How point defects in crystals that contain indium compare in outward shift of the neighbours, defect formation energy and maximum shift of a host atom

For 13 point defects in crystals that contain indium, the outward shift of the neighbours, defect formation energy and maximum shift of a host atom were calculated with MACE-MPA-0 in MACE, and the table gathers the results.

| crystal | crystal structure | defect | mean outward shift of neighbours (Å) | defect formation energy (eV) | max. shift of a host atom (Å) |
|---|---|---|---|---|---|
| AlIn2As2P | Cm | P-on-As antisite (next to 2 Al and 2 In), cell of 36 atoms | -0.1 | -0.1 | 0.098 |
| Y3InC | Pm-3m | In vacancy, cell of 34 atoms | 0.1 | 3.1 | 0.106 |
| Sc2GaInO6 | R3 | Sc vacancy (site 2 of 2), cell of 39 atoms | 0.2 | 12.4 | 0.262 |
| AlInPt | half-Heusler | Al-on-Pt antisite, cell of 24 atoms | 0.1 | 1.9 | 0.176 |
| ScInN2 | P2/m | Sc-on-In antisite (site 1 of 2), cell of 24 atoms | 0.0 | -4.6 | 0.070 |
| AlGa2InO6 | Cm | Ga vacancy (site 2 of 2), cell of 29 atoms | 0.1 | 9.0 | 0.272 |
| AlIn2N3 | Cmc2_1 | N vacancy (next to 2 Al), cell of 23 atoms | 0.2 | 2.7 | 0.371 |
| AlInCu2O4 | C2/m | In vacancy, −0.5% biaxial strain in the (001) plane, cell of 31 atoms | 0.1 | 3.1 | 0.284 |
| ScGa2InO6 | R3 | Ga vacancy (site 1 of 2), cell of 39 atoms | 0.2 | 7.6 | 0.215 |
| In7As5P2 | R3m | In vacancy (site 2 of 7), cell of 41 atoms | -0.3 | 2.6 | 0.331 |
| InBAsP | P3m1 | As-on-P antisite, cell of 36 atoms | 0.0 | 0.5 | 0.103 |
| Mg3In | Cu3Au type | In vacancy, cell of 31 atoms | 0.0 | 1.1 | 0.012 |
| Al3In3Sb5As | Pmm2 | Sb-on-In antisite (site 3 of 3), cell of 24 atoms | 0.1 | 1.0 | 0.094 |

Sorting the table by maximum shift of a host atom reveals a broad trend: crystals with a larger maximum shift of a host atom mostly have a higher defect formation energy too. The rule does not hold for every pair. The N vacancy in AlIn2N3 has a larger maximum shift of a host atom than the Sc vacancy in Sc2GaInO6 (0.371 Å against 0.262 Å), yet a lower defect formation energy (2.7 eV against 12.4 eV). No other crystal in the table reaches the maximum shift of a host atom of the N vacancy in AlIn2N3, 0.371 Å, and none falls below that of the In vacancy in Mg3In, 0.012 Å.

The defect energies are for neutral defects, with atoms exchanged with the pure elements.